**Arsenic-doped crystals: maximum gap near the Fermi level and substitution energy**

I ran PBEsol calculations in VASP 6.6.1 for 9 arsenic-doped crystals, and the table collects the resulting maximum gap near the Fermi level and substitution energy.

```
crystal  crystal structure                                                                defect  max. gap near the Fermi level (eV)  substitution energy (eV)
In2SeS                   –                                     As-doped, sheet, cell of 32 atoms                                1.13                      1.88
BiVO4               I4_1/a                                            As-doped, cell of 24 atoms                                1.98                      1.39
AlSb           zinc blende                                            As-doped, cell of 32 atoms                                1.09                     -0.49
Ta2O5                 Pbam                                            As-doped, cell of 28 atoms                                0.84                      5.55
AgBC4N4              P-43m                                            As-doped, cell of 40 atoms                                1.50                      2.71
ZrSiC2                 R3m  As-doped, +3.6% biaxial strain in the (0001) plane, cell of 28 atoms                                0.67                      1.40
PtS               P4_2/mmc     As-doped, −1% biaxial strain in the (001) plane, cell of 32 atoms                                0.46                      1.27
Zr2SN2            P6_3/mmc                                            As-doped, cell of 30 atoms                                0.43                      2.78
Si5Ge3                  Pm                                            As-doped, cell of 32 atoms                                0.43                      0.53
```

Comparing the maximum gap near the Fermi level with the substitution energy across the table, no obvious trend shows up.

The energies given are for neutral defects, taking the pure elements as the source and sink of atoms.